For 7 crystals with the zinc-blende structure, the lattice parameter a, elastic constant C12 and Debye temperature were calculated with SevenNet-l3i5, using SevenNet, and are listed in the table.

| crystal | a (Å) | C12 (GPa) | elastic Debye temperature (K) |
|---|---|---|---|
| SnC | 5.09 | 103 | 412.86 |
| AlSb | 6.24 | 38 | 214.43 |
| InSb | 6.64 | 32 | 150.35 |
| AlN | 4.40 | 165 | 893.15 |
| AlAs | 5.73 | 50 | 341.39 |
| GaN | 4.55 | 142 | 567.23 |
| GaSb | 6.17 | 16 | 189.00 |

Among these crystals, AlN has the highest Debye temperature (893.15 K) and InSb the lowest (150.35 K). Crystals with a higher Debye temperature tend to have a higher elastic constant C12 as well. Compare GaSb with InSb: the Debye temperature is 189.00 K for GaSb and 150.35 K for InSb, so GaSb has the higher Debye temperature. Its elastic constant C12, however, is lower, 16 GPa against 32 GPa. Of the crystals listed, 3 contain antimony. Their mean Debye temperature is 184.59 K, compared with 553.66 K for the others. In the series AlSb 214.43 K, GaSb 189.00 K, InSb 150.35 K, only one element changes, moving down its group, and the Debye temperature falls at each step.